We calculated band gaps for 8 crystals that contain tungsten. The method was vdW-DF-cx. The program was Quantum ESPRESSO 7.5. The results are listed below. The crystal structures were relaxed with rev-vdW-DF2 before these calculations. The mean atomic mass is not a result of the calculations. It follows from the formula.

<table>
<tr><th>crystal</th><th>band gap (eV)</th><th>mean atomic mass (u)</th></tr>
<tr><td>WS2 (P6_3/mmc)</td><td>0.97</td><td>83</td></tr>
<tr><td>W3MoSe3S5 (Pm)</td><td>0.92</td><td>87</td></tr>
<tr><td>W3MoSe8 (Pmm2)</td><td>0.90</td><td>107</td></tr>
<tr><td>W3MoTeSe2S5 (Pm)</td><td>0.82</td><td>91</td></tr>
<tr><td>WMo3Te8 (P-6m2)</td><td>0.72</td><td>124</td></tr>
<tr><td>W3MoTe8 (P-6m2)</td><td>0.71</td><td>139</td></tr>
<tr><td>W4Te7Se (P3m1)</td><td>0.59</td><td>142</td></tr>
<tr><td>ReWTe4 (P-6m2)</td><td>0.00</td><td>147</td></tr>
</table>

The band gap ranges from 0.00 eV for ReWTe4 to 0.97 eV for WS2. The band gaps mostly run against the mean atomic masses. A crystal with a higher mean atomic mass usually has a smaller band gap.

Compare W3MoSe8 with W3MoTeSe2S5. The mean atomic mass of W3MoSe8, 107 u, is higher than the 91 u of W3MoTeSe2S5. The band gap of W3MoSe8, 0.90 eV, is larger than the 0.82 eV of W3MoTeSe2S5. This goes against the tendency. The mean band gap is 0.57 eV for the 5 crystals that contain tellurium. For the remaining crystals it is 0.93 eV.